Computed mean nearest-neighbour distance and surface energy of films that contain gold

Below you will find mean nearest-neighbour distance and surface energy of 14 films that contain gold. The numbers come from EAM calculations run in LAMMPS 22 Jul 2025.

```json
[
  {"crystal": "NiAu2Pd(110)", "crystal structure": "P4/mmm", "film": "6.2 Å", "mean nearest-neighbour distance (Å)": 2.6343, "surface energy (J/m²)": 1.31},
  {"crystal": "AgAu3(100)", "crystal structure": "I4/mmm", "film": "8.1 Å", "mean nearest-neighbour distance (Å)": 2.7891, "surface energy (J/m²)": 1.03},
  {"crystal": "Cu4Au(10-11)", "crystal structure": "R-3m", "film": "6.9 Å", "mean nearest-neighbour distance (Å)": 2.5083, "surface energy (J/m²)": 1.43},
  {"crystal": "Ag8Au(100)", "crystal structure": "I4/mmm", "film": "12.9 Å", "mean nearest-neighbour distance (Å)": 2.8299, "surface energy (J/m²)": 1.05},
  {"crystal": "TiAg2Au(110)", "crystal structure": "P4/mmm", "film": "4.8 Å", "mean nearest-neighbour distance (Å)": 2.7880, "surface energy (J/m²)": 0.90},
  {"crystal": "AgAu(110)", "crystal structure": "P4/mmm", "film": "12.3 Å", "mean nearest-neighbour distance (Å)": 2.7925, "surface energy (J/m²)": 1.04},
  {"crystal": "AgAu2Pt3(010)", "crystal structure": "Amm2", "film": "6.9 Å", "mean nearest-neighbour distance (Å)": 2.6496, "surface energy (J/m²)": 1.68},
  {"crystal": "Cu2Au(11-20)", "crystal structure": "CdI2 type", "film": "6.8 Å", "mean nearest-neighbour distance (Å)": 2.5232, "surface energy (J/m²)": 1.61},
  {"crystal": "Cu3Au(11-20)", "crystal structure": "R-3m", "film": "8.1 Å", "mean nearest-neighbour distance (Å)": 2.5209, "surface energy (J/m²)": 1.55},
  {"crystal": "Au2Pd(001)", "crystal structure": "Cmcm", "film": "6.2 Å", "mean nearest-neighbour distance (Å)": 2.7548, "surface energy (J/m²)": 1.20},
  {"crystal": "Cu5Au2(100)", "crystal structure": "C2/m", "film": "4.4 Å", "mean nearest-neighbour distance (Å)": 2.4756, "surface energy (J/m²)": 1.71},
  {"crystal": "CuAu2Pt3(100)", "crystal structure": "C2/m", "film": "12.9 Å", "mean nearest-neighbour distance (Å)": 2.6553, "surface energy (J/m²)": 1.88},
  {"crystal": "AgAu2(0001)", "crystal structure": "CdI2 type", "film": "7.0 Å", "mean nearest-neighbour distance (Å)": 2.8373, "surface energy (J/m²)": 1.12},
  {"crystal": "CuAu2(001)", "crystal structure": "C2/c", "film": "6.8 Å", "mean nearest-neighbour distance (Å)": 2.6546, "surface energy (J/m²)": 1.28}
]
```

The surface energy is highest for CuAu2Pt3(100), at 1.88 J/m², and lowest for TiAg2Au(110), at 0.90 J/m². In most cases a larger mean nearest-neighbour distance goes along with a lower surface energy.

CuAu2Pt3(100) and Cu4Au(10-11) are a case where it does not hold. CuAu2Pt3(100) has 2.6553 Å for mean nearest-neighbour distance and Cu4Au(10-11) has 2.5083 Å, yet the surface energy of CuAu2Pt3(100) is higher, at 1.88 J/m² against 1.43 J/m². The 6 crystals that contain copper have a mean surface energy of 1.58 J/m², against 1.17 J/m² for the rest.